For 12 crystals that contain zirconium, the minimum direct gaps were computed at the rev-vdW-DF2 level in CP2K and are listed here. Before these calculations, all structures had already been relaxed with PBE. The mean atomic mass was not a result of the calculations. It follows from the formula.

```
crystal     structure  minimum direct gap (eV)  mean atomic mass (u)
ZrSiO4       I4_1/amd                     4.65                  30.6
ZrHfO4             Pc                     4.30                  55.6
Zr3GeO8         I-42m                     4.16                  39.5
ZrHfO4           Cmmm                     3.63                  55.6
Sr2ZrSnO6      P4/mbm                     2.66                  48.1
ZrTiO4           Cmmm                     2.14                  33.8
Zr2Rh2BiSb        R3m                     1.41                 119.8
Zr3Ge3N8           R3                     1.30                  43.1
ZrHfNi2Sn2        R3m                     0.90                 104.1
ZrAg2WS6           R3                     0.63                  68.3
Cs4ZrSnI12       R-3m                     0.57                 125.8
Zr2Fe2AsI         R3m                     0.53                  82.7
```

The minimum direct gap was largest for ZrSiO4 (4.65 eV) and smallest for Zr2Fe2AsI (0.53 eV). In most cases, the crystals with the higher mean atomic mass showed the smaller minimum direct gap. Comparing ZrHfO4 (Pc) with ZrTiO4 gave an exception. ZrHfO4 (Pc) had a higher mean atomic mass, 55.6 u against 33.8 u, and still a minimum direct gap that was larger, 4.30 eV against 2.14 eV. For the 6 crystals that contain oxygen, the mean minimum direct gap came to 3.59 eV, compared with 0.89 eV for the others.